# Poisson's ratio, transverse speed of sound and Young's modulus of crystals of three elements

Calculated data: Poisson's ratio, transverse speed of sound and Young's modulus of 12 crystals of three elements. Method: PET-OMat-S. Program: UPET.

| crystal | Poisson's ratio | transverse speed of sound (km/s) | Young's modulus (GPa) |
|---|---|---|---|
| Si4SnC5 (R3m) | 0.167 | 6.1 | 355 |
| ScIn2N3 (P-3m1) | 0.265 | 3.7 | 243 |
| MnFe4Co3 (Pm) | 0.273 | 3.2 | 216 |
| Pb6SeS5 (C2/m) | 0.279 | 1.8 | 65 |
| InCo3O6 (R3) | 0.280 | 3.8 | 251 |
| YIn3N4 (Cmmm) | 0.284 | 3.4 | 220 |
| SnPb3S4 (Cmmm) | 0.285 | 2.0 | 68 |
| GaNi9Ge2 (P-3m1) | 0.304 | 3.0 | 219 |
| ZnTl2Cl4 (P2_1) | 0.311 | 0.9 | 9 |
| TiVO4 (Pmc2_1) | 0.325 | 3.1 | 68 |
| Cd5SeS4 (Cm) | 0.349 | 1.9 | 46 |
| In7Au4Bi (Amm2) | 0.367 | 1.2 | 38 |

A higher Poisson's ratio mostly goes with a lower Young's modulus in this table. GaNi9Ge2 goes against this: its Poisson's ratio is higher than that of Pb6SeS5 (0.304 against 0.279), yet its Young's modulus is higher (219 GPa against 65 GPa). The Poisson's ratio is almost equal for Pb6SeS5 (0.279) and YIn3N4 (0.284). The Young's modulus is not: 65 GPa against 220 GPa.